### Density of states near the Fermi level, distance to the site's neighbours and change in volume per atom of point defects in crystals that contain tantalum

The table below lists 9 point defects in crystals that contain tantalum with their density of states near the Fermi level, distance to the site's neighbours and change in volume per atom, all calculated with rSCAN in VASP 6.6.1.

| crystal | crystal structure | defect | DOS within 0.4 eV of the Fermi level (states/eV per atom) | mean distance to neighbours (Å) | change in volume (%) |
|---|---|---|---|---|---|
| TiTaSi4 | P2_1/m | 6.25% Bi | 0.43 | 2.7760 | 4.860 |
| TaMoC2 | P-6m2 | 25% Nb | 0.48 | 2.2717 | 0.026 |
| TaInS2 | P-6m2 | Br-doped, cell of 36 atoms | 0.34 | 2.6345 | 1.570 |
| Ta2W3CN4 | P-6m2 | O-doped, cell of 40 atoms | 0.36 | 2.2401 | -0.419 |
| TiTaNbN3 | P-6m2 | 16.7% Bi | 0.34 | 2.3908 | 3.343 |
| Ta5Si3 | I4/mcm | 16.7% Sb | 0.41 | 2.7262 | 3.977 |
| Ta3SiC2 | P6_3/mmc | 25% B | 0.36 | 2.2548 | 1.427 |
| TaTeF2 | P4/mmm | Sb-doped, cell of 32 atoms | 0.53 | 2.6725 | -0.175 |
| TaNbC2 | R-3m | Zr-doped, cell of 28 atoms | 0.31 | 2.2830 | 0.998 |

There is a tendency for the distance to the site's neighbours to be larger where the change in volume per atom is larger. Compare Ta3SiC2 with 25% B with Sb-doped TaTeF2: at 1.427 % against -0.175 %, the change in volume per atom of Ta3SiC2 with 25% B is larger, while its distance to the site's neighbours of 2.2548 Å is smaller than the 2.6725 Å of Sb-doped TaTeF2.

The mean distance to the site's neighbours is 2.2624 Å among the 4 crystals that contain carbon and 2.6400 Å among the others. The distance to the site's neighbours ranges from 2.2401 Å for O-doped Ta2W3CN4 up to 2.7760 Å for TiTaSi4 with 6.25% Bi.